## Crystals of space group Amm2 that contain zinc, calculated band gap and lattice parameter b

Calculated band gap and lattice parameter b for 7 crystals of space group Amm2 that contain zinc. Method PBEsol, program SIESTA. Mean atomic mass is not a calculated result. It follows from the formula.

```
crystal        band gap (eV)  b (Å)  mean atomic mass (u)
ZnCoCu4Pb2Se8           0.00  8.261                  89.0
ZnCdCu4Ge2Se8           0.00  8.039                  75.6
CaZnCd2O4               0.65  7.086                  49.3
MgZnCd2O4               0.45  6.756                  47.3
MgZn2CdO4               0.74  7.832                  41.4
Mg5Zn3                  0.00  6.036                  39.7
Mg5ZnAl2                0.00  6.078                  30.1
```

Range of lattice parameter b: from 6.036 Å for Mg5Zn3 to 8.261 Å for ZnCoCu4Pb2Se8. In most rows a larger lattice parameter b goes with a higher mean atomic mass. Exception: MgZn2CdO4 has the larger lattice parameter b (7.832 Å vs 7.086 Å for CaZnCd2O4), but its mean atomic mass is lower (41.4 u vs 49.3 u). 4 crystals contain magnesium. Their mean lattice parameter b is 6.675 Å, against 7.795 Å for the rest.